The table lists elastic constant C11, Young's modulus, volume per atom and density for 9 crystals of three elements, calculated with PBEsol in VASP 6.6.1.

\begin{tabular}{lrrrr}
\hline
crystal & C11 (GPa) & Young's modulus (GPa) & volume per atom (Å³) & density (g/cm³) \\
\hline
HgNO3 (R3m) & 57.9 & 15.74 & 13.71 & 6.360 \\
LiInSe2 (P3m1) & 58.6 & 30.69 & 25.67 & 4.524 \\
Mg4Se3S (P3m1) & 72.7 & 41.44 & 25.19 & 3.017 \\
CdSnP2 (P-4m2) & 109.2 & 76.17 & 25.07 & 4.852 \\
Ge2SeS (R-3m) & 133.8 & 123.47 & 20.24 & 5.256 \\
InCu4Ag (F-43m) & 172.0 & 115.81 & 13.87 & 9.513 \\
Al2CuPt (P-6m2) & 189.6 & 139.16 & 14.21 & 9.129 \\
CdPdO2 (P4/mmm) & 316.8 & 88.06 & 12.23 & 8.514 \\
InNi3N (Pm-3m) & 332.3 & 197.96 & 11.15 & 9.081 \\
\hline
\end{tabular}

Broadly, a crystal with a higher elastic constant C11 also has a higher Young's modulus. One case against the tendency is CdPdO2 versus Ge2SeS: elastic constant C11 316.8 GPa against 133.8 GPa, but Young's modulus 88.06 GPa against 123.47 GPa, so the Young's modulus of CdPdO2 is lower. Values of elastic constant C11 run from 57.9 GPa (HgNO3) up to 332.3 GPa (InNi3N). The 3 crystals that contain selenium have a mean elastic constant C11 of 88.4 GPa, the others one of 196.3 GPa.